We look at 8 crystals of three elements. The table gives their band gaps. The values were calculated in VASP with HSE06. Structure relaxation was done earlier, with r2SCAN. Unlike the other values, the mean atomic mass follows directly from the formula.

```
crystal,structure,band gap (eV),mean atomic mass (u)
PdPtSe4,Pca2_1,0.000,103
Cu2AuSn3,P6_3/mmc,0.000,113
Hg2TeS,I-42d,0.000,140
In2AsP,P4/nmm,0.000,84
NbCuS3,C2/m,0.714,51
Ga4GeO8,C2/m,4.179,37
AlBN2,Pmn2_1,5.658,16
Ca4Cl5F3,Pm,6.497,33
```

There is a trend. A higher mean atomic mass tends to go with a smaller band gap. Not every pair follows the trend. Take Ca4Cl5F3 and AlBN2, with a mean atomic mass of 33 u and 16 u. The band gap values are 6.497 eV and 5.658 eV. So the band gap of Ca4Cl5F3 is larger, against the trend.